Below are 12 films that contain nickel with their maximum atomic spin moment and mean nearest-neighbour distance, calculated with WC using SIESTA.

| crystal | crystal structure | film | max. spin moment of an atom (μB) | mean nearest-neighbour distance (Å) |
|---|---|---|---|---|
| AlFe2Ni3(110) | – | 10 Å, Al at the surface | 2.529 | 2.4639 |
| NiCu3Pt(001) | – | 13 Å, Ni at the surface | 0.628 | 2.4614 |
| Fe2Ni3Ru(110) | – | 10 Å, Ru at the surface | 2.573 | 2.4515 |
| MnFe2Ni3(110) | – | 10 Å, Mn at the surface | 3.848 | 2.4499 |
| NiCu(001) | P4/nmm | 21.1 Å | 0.417 | 2.4497 |
| FeNi(110) | P4/mmm | 5.2 Å | 3.007 | 2.4463 |
| CoNi2(0001) | P-3m1 | 18.0 Å | 1.698 | 2.4308 |
| MnFeNi(110) | – | 8 Å, Fe at the surface | 3.933 | 2.4307 |
| MnNi2(110) | – | 8 Å, Ni at the surface | 4.101 | 2.3901 |
| Fe3Ni2(0001) | R-3m | 8.1 Å | 3.260 | 2.3225 |
| Mg3Ni2O5(001) | – | 10 Å, Ni at the surface | 1.449 | 2.0731 |
| Cd3Ni2O5(110) | – | 9 Å, Ni at the surface | 0.803 | 1.9908 |

Of all entries, MnNi2(110) has the largest maximum atomic spin moment (4.101 μB) and NiCu(001) the smallest maximum atomic spin moment (0.417 μB). The maximum atomic spin moment does not follow the mean nearest-neighbour distance in any clear way.

Crystals that contain manganese (3 of them) average 3.961 μB in maximum atomic spin moment, against 1.818 μB for the remainder. NiCu3Pt(001) and FeNi(110) have nearly the same mean nearest-neighbour distance (2.4614 Å and 2.4463 Å) but clearly different maximum atomic spin moment (0.628 μB and 3.007 μB).